### Computed surface energy and work function of films that contain tin

Below you will find surface energy and work function of 11 films that contain tin. The numbers come from PBE calculations run in VASP 6.6.1.

```
crystal            crystal structure    film  surface energy (J/m²)  work function (eV)
Sc2Ni2Sn(100)                 P4/mbm   7.1 Å                  1.409                3.45
Li3ZnSn(11-20)                   R3m   4.6 Å                  0.586                3.47
SnPb2Te2Se(10-10)              P-3m1   3.9 Å                  0.433                4.05
GeSn(100)                       Fmmm  11.0 Å                  0.365                4.09
Ti2NiSn(100)                    Ama2   6.8 Å                  1.265                4.13
Sn2SeS(11-20)                   R-3m   6.3 Å                  0.453                4.16
CoSn(10-10)                   P6/mmm  15.3 Å                  1.384                4.28
Si2GeSn(110)                  P4/mmm  13.6 Å                  0.353                4.39
Sn4P3(10-11)                    R-3m   6.9 Å                  0.494                4.42
IrSn(11-20)                NiAs type   6.1 Å                  1.387                4.68
Ni3Sn(100)                      Pmmn   6.4 Å                  1.389                4.73
```

We could not find any clear link between surface energy and work function in these results. Of all the crystals listed, Sc2Ni2Sn(100) has the highest surface energy (1.409 J/m²) and Si2GeSn(110) the lowest (0.353 J/m²).